# Calculated substitution energy and maximum gap near the Fermi level of bismuth-doped crystals

The substitution energy and maximum gap near the Fermi level shown here for 15 bismuth-doped crystals were not measured but calculated, with PBE as implemented in GPAW.

| crystal | crystal structure | defect | substitution energy (eV) | max. gap near the Fermi level (eV) |
|---|---|---|---|---|
| GeSn2Te2S | P3m1 | Bi-doped, cell of 24 atoms | 0.3 | 0.4 |
| AlGa2SbAs2 | Cm | Bi-doped, cell of 36 atoms | 0.5 | 0.2 |
| Si4Ge | Cm | Bi-doped, cell of 30 atoms | 1.5 | 0.5 |
| PtTe2 | – | Bi-doped, sheet, cell of 36 atoms | 1.6 | 0.6 |
| Pb3TeSeS | P3m1 | Bi-doped, cell of 24 atoms | 1.7 | 0.2 |
| Si5Ge3C2 | C2 | Bi-doped, cell of 30 atoms | 2.0 | 0.4 |
| Li2ZnSnSe4 | I-4 | Bi-doped, cell of 32 atoms | 2.1 | 1.0 |
| HfSnO4 | Cmmm | Bi-doped, +1.6% biaxial strain in the (100) plane, cell of 24 atoms | 2.3 | 1.5 |
| GePbB2O6 | R-3 | Bi-doped, cell of 40 atoms | 2.4 | 3.2 |
| SiGeS4 | I-4 | Bi-doped, cell of 30 atoms | 2.5 | 1.4 |
| CdZnS2 | P-4m2 | Bi-doped, −1.5% biaxial strain in the (001) plane, cell of 32 atoms | 2.6 | 1.4 |
| MgTe | wurtzite | Bi-doped, −0.5% biaxial strain in the (0001) plane, cell of 36 atoms | 2.7 | 1.7 |
| ZnSiN2 | P3m1 | Bi-doped, +1.2% biaxial strain in the (0001) plane, cell of 36 atoms | 4.2 | 1.1 |
| GeSiC2 | P-4m2 | Bi-doped, cell of 32 atoms | 4.4 | 1.4 |
| MgF2 | Imma | Bi-doped, cell of 24 atoms | 5.8 | 3.9 |

In most cases, a higher substitution energy was accompanied by a larger maximum gap near the Fermi level. This did not hold for Bi-doped ZnSiN2 and Bi-doped HfSnO4. The substitution energy of Bi-doped ZnSiN2, 4.2 eV, exceeded that of Bi-doped HfSnO4, 2.3 eV, but the maximum gap near the Fermi level of Bi-doped ZnSiN2 was smaller, at 1.1 eV against 1.5 eV.

All defects were neutral. Their energies were given relative to the pure elements, with which atoms were exchanged.